### Computed values of gap between filled and empty levels, outward shift of the neighbours and defect formation energy for sulfur vacancies

The gap between filled and empty levels, outward shift of the neighbours and defect formation energy of 13 sulfur vacancies were calculated with PBE+D3(BJ) by means of VASP. The values are reported in the table below.

```
crystal	crystal structure	defect	gap between filled and empty levels (eV)	mean outward shift of neighbours (Å)	defect formation energy (eV)
MoS2	P6_3/mmc	S vacancy, +1.5% biaxial strain in the (0001) plane, cell of 23 atoms	0.10	0.0	3.5
WMo3S8	Pmm2	S vacancy (site 3 of 4), cell of 23 atoms	0.28	0.0	3.4
W2SeS3	P-6m2	S vacancy (site 3 of 3), cell of 35 atoms	0.02	0.0	3.5
HfSnSe2S2	P3m1	S vacancy (next to 3 Sn), −3.6% biaxial strain in the (0001) plane, cell of 23 atoms	0.08	0.0	1.7
WMoS4	R3m	S vacancy (site 4 of 4), cell of 23 atoms	0.11	0.0	3.3
WMo3Se2S6	Cm	S vacancy (site 5 of 6), cell of 23 atoms	0.09	0.0	3.3
Al2SeS	R3m	S vacancy, cell of 27 atoms	1.10	-0.2	3.9
ZrSn3S8	C2/m	S vacancy (site 1 of 4), cell of 23 atoms	0.00	0.0	1.8
Mo4TeSeS6	P3m1	S vacancy (site 2 of 6), cell of 35 atoms	0.00	0.0	3.4
Mo4Te2SeS5	P3m1	S vacancy (site 4 of 5), cell of 35 atoms	0.00	0.1	3.4
HfSn3SeS7	P3m1	S vacancy (site 1 of 7), cell of 35 atoms	0.00	0.3	4.0
WMo2Se3S3	Cm	S vacancy (site 1 of 3), cell of 26 atoms	0.40	0.0	3.5
Mo2SeS3	Pmm2	S vacancy (site 2 of 3), cell of 23 atoms	0.30	0.0	3.3
```

The outward shift of the neighbours tends to be smaller where the gap between filled and empty levels is larger.

Energies are given for neutral defects. The pure elements serve as the reservoirs with which atoms are exchanged.